# Table of band gaps for crystals of space group P3m1 that contain bromine

This file holds band gaps for 8 crystals of space group P3m1 that contain bromine. The values come from PBE calculations run in SIESTA. Mean atomic mass comes from the chemical formula, not from the calculations.

```json
[
  {"crystal": "K2CuBr2Cl", "mean atomic mass (u)": 56.17, "band gap (eV)": 1.451},
  {"crystal": "Hg2PBr", "mean atomic mass (u)": 128.01, "band gap (eV)": 0.000},
  {"crystal": "Na2CuBr2Cl", "mean atomic mass (u)": 50.80, "band gap (eV)": 1.512},
  {"crystal": "Mg2PBr", "mean atomic mass (u)": 39.87, "band gap (eV)": 1.973},
  {"crystal": "CuAu2Br2Cl", "mean atomic mass (u)": 108.79, "band gap (eV)": 0.000},
  {"crystal": "Li2CuBr2Cl", "mean atomic mass (u)": 45.45, "band gap (eV)": 1.957},
  {"crystal": "Hg2AsBr", "mean atomic mass (u)": 139.00, "band gap (eV)": 0.000},
  {"crystal": "CuAg2Br2Cl", "mean atomic mass (u)": 79.09, "band gap (eV)": 0.227}
]
```

The band gap decreases step by step down the group: Li2CuBr2Cl 1.957 eV, Na2CuBr2Cl 1.512 eV, K2CuBr2Cl 1.451 eV. Sorting by band gap roughly reverses the order by mean atomic mass. Crystals with a larger band gap mostly have a lower mean atomic mass.